**The substitution energy, change in volume per atom and maximum gap near the Fermi level of tungsten-doped crystals from calculation**

We calculated the substitution energy, change in volume per atom and maximum gap near the Fermi level of 9 tungsten-doped crystals with r2SCAN+rVV10 in the unnamed plane-wave code. The table collects the results.

| crystal | crystal structure | defect | substitution energy (eV) | change in volume (%) | max. gap near the Fermi level (eV) |
|---|---|---|---|---|---|
| LaVO4 | P2_1/c | W-doped, cell of 24 atoms | 2.58 | 1.088 | 3.0 |
| SrTiO3 | I4/mcm | W-doped, cell of 40 atoms | 9.17 | -1.138 | 2.0 |
| SiC | P6_3mc | W-doped, cell of 32 atoms | 4.75 | 2.526 | 1.4 |
| MoS2 | P6_3/mmc | W-doped, +0.75% biaxial strain in the (0001) plane, cell of 24 atoms | 0.21 | 0.059 | 1.0 |
| Mo3Se4 | R-3 | W-doped, cell of 28 atoms | 0.45 | -0.162 | 0.9 |
| Sb2S3 | Pnma | W-doped, cell of 40 atoms | 1.12 | -0.862 | 0.5 |
| GeBi2Te4 | R-3m | W-doped, cell of 28 atoms | 2.05 | -1.626 | 0.4 |
| ZnSnP2 | I-42d | W-doped, cell of 32 atoms | 1.82 | -1.127 | 0.4 |
| ZrS2 | CdI2 type | W-doped, cell of 27 atoms | 4.50 | -2.336 | 0.4 |

Where the maximum gap near the Fermi level is larger, the change in volume per atom is mostly larger as well. Compared with W-doped Mo3Se4, W-doped SrTiO3 has the larger maximum gap near the Fermi level (2.0 eV against 0.9 eV), yet its change in volume per atom is smaller, at -1.138 % against -0.162 %. Defect energies are for neutral defects, with atoms exchanged with the pure elements.